**Results for films that contain gallium: maximum atomic spin moment, density of states near the Fermi level and work function**

Listed here are the maximum atomic spin moment, density of states near the Fermi level and work function of 12 films that contain gallium, as obtained from PBE calculations run in VASP 6.6.1.

```
crystal          crystal structure                     film  max. spin moment of an atom (μB)  DOS within 0.2 eV of the Fermi level (states/eV per atom)  work function (eV)
GaRu3(0001)               P6_3/mmc                    4.4 Å                              0.00                                                      1.232               4.807
V3GaCo3Si2(110)                  –  12 Å, Ga at the surface                              1.23                                                      0.563               4.464
Al2GaCo3(100)                    –   8 Å, Ga at the surface                              1.27                                                      1.050               4.430
Ga2Fe5B3(001)                    –   7 Å, Ga at the surface                              1.78                                                      0.693               4.246
Ga2Fe3Ni3(111)                   –   8 Å, Ni at the surface                              2.46                                                      0.769               4.710
Mn2GaSn(101)                     –   9 Å, Sn at the surface                              2.71                                                      0.646               4.074
MnGa(110)                   P4/mmm                   11.5 Å                              3.27                                                      0.655               4.549
MnGaCo2(110)               Heusler                    8.1 Å                              3.27                                                      0.930               4.646
Mn2GaHg(101)                     –   9 Å, Hg at the surface                              3.42                                                      0.760               4.539
MnGaFePt(110)                F-43m                    6.3 Å                              3.64                                                      1.102               4.667
MnGaNiAg(110)                 P4mm                    8.1 Å                              3.80                                                      0.675               4.367
MnGaNi2(100)                I4/mmm                    7.6 Å                              3.88                                                      0.713               4.420
```

The highest density of states near the Fermi level in the table belongs to GaRu3(0001), at 1.232 states/eV per atom. The lowest belongs to V3GaCo3Si2(110), at 0.563 states/eV per atom. As a rule, the work function is larger where the density of states near the Fermi level is higher, though the rule is not strict. Compare Ga2Fe5B3(001) with V3GaCo3Si2(110). The density of states near the Fermi level of Ga2Fe5B3(001) is higher (0.693 states/eV per atom against 0.563 states/eV per atom), while its work function is smaller (4.246 eV against 4.464 eV), contrary to the tendency. We also find the tendency broken for Al2GaCo3(100) relative to MnGa(110). Even though the density of states near the Fermi level of Al2GaCo3(100) is higher (1.050 states/eV per atom, against 0.655 states/eV per atom for MnGa(110)), the computed work function of Al2GaCo3(100), 4.430 eV, is smaller than the 4.549 eV obtained for MnGa(110).